Ionisation energy, band gap and electron affinity for a set of single layers

For 12 single layers we calculated the ionisation energy, band gap and electron affinity with HSEsol, using VASP, and collected the results in the table below. The crystal structures were relaxed beforehand with a different method, PBE.

```
crystal   ionisation energy (eV)  band gap (eV)  electron affinity (eV)
ZrSn2S6                      7.4          1.799                   5.553
CrCl3                        8.5          3.920                   4.575
ZrHfSeS5                     6.4          1.780                   4.582
CrBr3                        7.7          3.079                   4.602
As2Se3                       6.1          2.564                   3.550
As2Se2S                      6.2          2.714                   3.513
TiSnF8                      12.5          6.040                   6.448
Pb4S3O                       4.4          1.521                   2.865
HfPtSe4                      6.1          1.563                   4.495
CrI3                         6.6          2.073                   4.478
SrBi2O4                      5.7          3.877                   1.793
HfSn2S6                      7.3          1.846                   5.501
```

The ionisation energy ranges from 4.4 eV for Pb4S3O to 12.5 eV for TiSnF8. Across the table, a higher ionisation energy tends to go with a larger electron affinity. Compare CrCl3 with HfSn2S6. Although CrCl3 has the higher ionisation energy (8.5 eV, against 7.3 eV), its electron affinity of 4.575 eV is smaller than the 5.501 eV of HfSn2S6. The mean ionisation energy is 9.1 eV among the 3 crystals that contain tin and 6.4 eV among the others.